# Mean nearest-neighbour distance and density for a set of crystals that contain sodium

For 12 crystals that contain sodium, the table shows the mean nearest-neighbour distance and density. These were obtained from SevenNet-0 calculations in SevenNet 0.13.0. The mean atomic mass depends only on the formula, not on the calculations.

| crystal | structure | mean nearest-neighbour distance (Å) | density (g/cm³) | mean atomic mass (u) |
|---|---|---|---|---|
| Na2CuGe2O6 | P2_1/c | 1.868 | 3.565 | 31.9 |
| NaLiNi4O6 | P-3m1 | 2.064 | 5.204 | 30.1 |
| Na3Li3Bi2 | P3m1 | 2.995 | 4.029 | 63.5 |
| NaTmO2 | I4_1/amd | 2.264 | 6.990 | 56.0 |
| NaAg4Sn2 | R-3m | 2.894 | 7.450 | 98.8 |
| NaAlSi2O6 | C2/c | 1.730 | 3.220 | 20.2 |
| NaHf2HO5 | Cm | 1.817 | 6.608 | 51.2 |
| NaLiNb2O6 | R32 | 2.052 | 4.375 | 31.2 |
| RbNa3F4 | Cmmm | 2.424 | 3.068 | 28.8 |
| Na2Li | I4/mcm | 3.266 | 0.896 | 17.6 |
| NaMn2HO5 | Cm | 1.759 | 3.388 | 23.8 |
| Na3Li3Sb2 | P3m1 | 2.940 | 2.762 | 41.7 |

In most cases, a higher mean atomic mass goes with a higher density. Na3Li3Sb2 does not fit the pattern when set beside NaLiNi4O6. Its mean atomic mass is higher (41.7 u against 30.1 u). Its density is lower (2.762 g/cm³ against 5.204 g/cm³). Na3Li3Sb2 has the heavier atoms, yet it is the less dense of the two. The reason is the volume per atom, 25.053 Å³ for Na3Li3Sb2 and 9.592 Å³ for NaLiNi4O6. The extra room more than makes up for the extra mass.